### Crystals that contain nitrogen: minimum optical phonon frequency, density and bulk modulus

For 7 crystals that contain nitrogen I calculated the minimum optical phonon frequency, density and bulk modulus with PBE, using VASP. The results are in the table below.

```
crystal    structure  min. optical phonon at Γ (cm⁻¹)  density (g/cm³)  bulk modulus (GPa)
Mg3PN           Pnma                            60.02             2.67               89.48
Al2BP2N         P3m1                            97.41             2.71              108.88
Al2PN         Pmc2_1                           137.08             2.74              121.94
Li2HfN2        P-3m1                           188.86             7.32              136.59
ScAl2InN4       P3m1                            84.92             4.33              154.77
Y2ScInN4        C2/m                           104.96             6.05              164.94
Sc3InN4        Pm-3m                           156.21             5.31              188.31
```

I see a general tendency for a higher density to go with a higher minimum optical phonon frequency. ScAl2InN4 does not fit the trend. Compared with Al2BP2N, its density is higher (4.33 g/cm³ against 2.71 g/cm³), while its minimum optical phonon frequency is lower (84.92 cm⁻¹ against 97.41 cm⁻¹).